For 13 crystals of space group P6_3/mmc, the mean nearest-neighbour distance and density were computed with PBEsol using VASP, and the results are given in the table. No calculation is involved in the mean atomic mass, which is obtained from the formula of each crystal.

```
crystal,mean atomic mass (u),mean nearest-neighbour distance (Å),density (g/cm³)
TiHgN2,69.12,2.08,7.08
Cs3AgS,107.73,3.42,3.47
Al3Sn,49.91,2.91,4.35
Na3P,24.99,2.87,1.81
RbZnBr3,78.11,2.82,4.40
CuS,47.80,2.18,4.85
MgCrN2,26.08,2.02,5.12
Ag2AuSn3,128.14,2.80,9.48
Ir,192.22,2.71,22.62
IrRu3,123.86,2.64,15.24
HfZn3,93.66,2.69,10.12
NbS,62.48,2.39,5.65
Hf4SiN3,98.01,2.30,12.62
```

A higher density tends to go with a higher mean atomic mass, although the relation is not strict. The tendency does not hold for NbS and Cs3AgS: NbS has the higher density of the two, 5.65 g/cm³ against 3.47 g/cm³, but its mean atomic mass, 62.48 u, is lower than that of Cs3AgS, 107.73 u. The lower density of Cs3AgS compared with NbS comes entirely from volume. Each atom of Cs3AgS occupies 51.55 Å³, against 18.35 Å³ in NbS, which more than offsets the heavier atoms of Cs3AgS. Of the crystals listed, Ir has the highest density, at 22.62 g/cm³, and Na3P has the lowest, at 1.81 g/cm³.